With the unnamed code, the maximum atomic spin moments were computed at the r2SCAN level for 16 crystals of space group Pmm2, which are collected in the following table. Relaxed structures from PBE served as input for the calculations reported here. No calculation is required for the mean atomic mass, which is fixed by the formula.

```
crystal        mean atomic mass (u)  max. spin moment of an atom (μB)
ScHf2V                        113.2                             2.288
AlGaCo2Ag2O6                   43.9                             2.466
TaNbAl4Co6                     61.3                             1.056
HfTaAl4Co6                     68.4                             0.901
TiAl2GaSb2As2                  70.6                             0.901
TiTaAl4Co6                     57.5                             0.909
VSn11O24                       48.4                             0.311
Fe2Co3NiP4                     47.1                             1.387
Co11Ru                         62.4                             1.969
Zr2HfVO8                       45.0                             0.931
Ta3Mn3Sb2                     118.9                             3.242
MnFeCo2Ni4                     57.9                             3.484
ZnCoPdPt                      106.5                             2.216
Hf11VO24                       66.6                             0.778
ZrTaAl4Co6                     61.1                             0.916
TiRuPb2O6                      65.9                             1.101
```

From these values, no systematic dependence of the mean atomic mass on the maximum atomic spin moment can be identified. No monotonic trend of the maximum atomic spin moment is found along the series TiTaAl4Co6 0.909 μB, ZrTaAl4Co6 0.916 μB, HfTaAl4Co6 0.901 μB, although only a single element is replaced by the next one down its group. At the upper end of the range of maximum atomic spin moment lies MnFeCo2Ni4 with 3.484 μB. At the lower end lies VSn11O24 with 0.311 μB.